**Computed band gaps of selected crystals of space group R3c**

Listed are 11 crystals of space group R3c together with their band gaps. The values were calculated in VASP 6.6.1 with HSE06. Relaxation of the crystal structures had been carried out beforehand with r2SCAN. The column giving the mean atomic mass follows from the formula and therefore carries no computational uncertainty.

| crystal | mean atomic mass (u) | band gap (eV) |
|---|---|---|
| Ag3AsO4 | 58 | 1.452 |
| Ag3AsO3 | 64 | 2.881 |
| LiNbSe3 | 67 | 1.205 |
| ZrMnO3 | 39 | 4.575 |
| ZnSiO3 | 28 | 5.783 |
| Ag3PO4 | 52 | 2.039 |
| RuBiO3 | 72 | 0.000 |
| ZnGeO3 | 37 | 3.631 |
| LiTaO3 | 47 | 5.371 |
| ScAlO3 | 24 | 6.676 |
| ZnSnO3 | 46 | 3.136 |

Crystals with a larger band gap tend, on the whole, to have a lower mean atomic mass. The tendency does not hold for LiTaO3 and ZnGeO3. With a band gap of 5.371 eV, LiTaO3 exceeds ZnGeO3 (3.631 eV) in this respect, but its mean atomic mass of 47 u is higher than that of ZnGeO3, which is 37 u. In the series ZnSiO3 5.783 eV, ZnGeO3 3.631 eV, ZnSnO3 3.136 eV, in which one element is replaced by the next member of its group, the band gap decreases at every step. At the upper end of the band gap values stands ScAlO3, with 6.676 eV. At the lower end stands RuBiO3, with 0.000 eV.